**Volume per atom and minimum direct gap of crystals of space group P3m1 from calculation**

The table below lists the volume per atom and minimum direct gap of 16 crystals of space group P3m1, calculated at the PBE level with ABINIT 10.8.3.

| crystal | volume per atom (Å³) | minimum direct gap (eV) |
|---|---|---|
| Si5PbC6 | 11.699 | 0.9 |
| LaYO3 | 15.209 | 4.5 |
| Mg2SeS | 24.957 | 2.7 |
| Al2GaAs3 | 23.578 | 0.9 |
| LaScO3 | 14.145 | 3.7 |
| NaLiSO | 17.082 | 0.3 |
| MgCdSe2 | 28.357 | 1.3 |
| Al2GaP3 | 20.889 | 2.0 |
| Ga3InN4 | 12.813 | 0.6 |
| Al2GaSb3 | 30.090 | 0.4 |
| Al2GaN3 | 11.021 | 2.8 |
| MgZnTe2 | 31.983 | 1.4 |
| MgSiN2 | 11.108 | 1.4 |
| ScBN2 | 10.262 | 2.1 |
| CuAsS2 | 18.603 | 0.7 |
| AlIn3N4 | 14.696 | 0.2 |

The minimum direct gap is largest for LaYO3 (4.5 eV) and smallest for AlIn3N4 (0.2 eV). No systematic connection between the volume per atom and the minimum direct gap is apparent in these data. A mean minimum direct gap of 2.8 eV is found for the 3 crystals that contain oxygen, against 1.3 eV for the remaining crystals.

It is usual for PBE to give slightly larger volumes than measured, and therefore slightly lower densities.